### Crystals that contain iron compared by bulk modulus, elastic constant C11, Poisson's ratio and minimum optical phonon frequency

Using VASP at the PBE level, we have calculated the bulk modulus, elastic constant C11, Poisson's ratio and minimum optical phonon frequency of 10 crystals that contain iron, and the table below sets them side by side.

\begin{tabular}{lrrrr}
\hline
crystal & bulk modulus (GPa) & C11 (GPa) & Poisson's ratio & min. optical phonon at Γ (cm⁻¹) \\
\hline
FePb2H6 (Fm-3m) & 52.8 & 94.1 & 0.4170 & 66.02 \\
FeSe (NiAs type) & 78.5 & 126.8 & 0.2990 & 94.34 \\
Ca2FeH6 (Fm-3m) & 59.8 & 132.3 & 0.2037 & 205.65 \\
Fe3Sn (Fm-3m) & 142.4 & 154.7 & 0.3751 & 167.34 \\
Fe2SnPbO6 (R3) & 116.2 & 219.5 & 0.3315 & 87.52 \\
Fe3Ge (Cu3Au type) & 179.4 & 227.3 & 0.3288 & 165.23 \\
FeCo3 (Cu3Au type) & 201.1 & 262.4 & 0.3130 & 189.45 \\
NbFeSb (half-Heusler) & 167.1 & 311.9 & 0.2926 & 201.69 \\
FeSi (P2\_13) & 219.6 & 382.1 & 0.2385 & 207.22 \\
NbAlFe2 (Heusler) & 212.2 & 385.7 & 0.2491 & 228.42 \\
\hline
\end{tabular}

We can see a general tendency here: where the minimum optical phonon frequency is higher, the Poisson's ratio is mostly lower. Fe3Sn is one case that doesn't fit. Its minimum optical phonon frequency of 167.34 cm⁻¹ is higher than the 94.34 cm⁻¹ of FeSe. Its Poisson's ratio of 0.3751 is higher than the 0.2990 of FeSe.

Another case of this kind is NbAlFe2 set beside Ca2FeH6: the minimum optical phonon frequency of NbAlFe2 is higher (228.42 cm⁻¹ versus 205.65 cm⁻¹), whereas its Poisson's ratio is higher, 0.2491 against 0.2037 for Ca2FeH6. The Poisson's ratio ranges from 0.2037 for Ca2FeH6 up to 0.4170 for FePb2H6.